For 7 films that contain platinum, the density of states near the Fermi level and maximum atomic spin moment were calculated with LDA (VWN) using FLEUR, and the results are given below. The crystal structures were relaxed beforehand with a different method, PBEsol.

| crystal | crystal structure | film | DOS within 0.2 eV of the Fermi level (states/eV per atom) | max. spin moment of an atom (μB) |
|---|---|---|---|---|
| CoPt2Ir(010) | – | 8 Å, Co at the surface | 1.56 | 1.82 |
| Ni2Ag3Pt3(111) | – | 9 Å, Pt at the surface | 1.25 | 0.51 |
| FeNi2Pt(110) | Pmmm | 8.4 Å | 1.15 | 2.92 |
| FePt(110) | P4/mmm | 9.5 Å | 0.95 | 3.05 |
| Fe3Pt(111) | Cu3Au type | 4.2 Å | 1.36 | 2.73 |
| CoNiPt2(110) | Pmmm | 8.6 Å | 1.26 | 1.94 |
| NiPt2Ir(010) | – | 8 Å, Ni at the surface | 1.46 | 0.00 |

As a tendency, maximum atomic spin moment and density of states near the Fermi level move in opposite directions across these crystals. The tendency does not hold for Fe3Pt(111) and Ni2Ag3Pt3(111). With 2.73 μB against 0.51 μB, Fe3Pt(111) leads in maximum atomic spin moment, while its density of states near the Fermi level of 1.36 states/eV per atom is higher than the 1.25 states/eV per atom of Ni2Ag3Pt3(111). The maximum atomic spin moment ranges from 0.00 μB for NiPt2Ir(010) to 3.05 μB for FePt(110). The mean maximum atomic spin moment is 2.90 μB among the 3 crystals that contain iron and 1.07 μB among the others.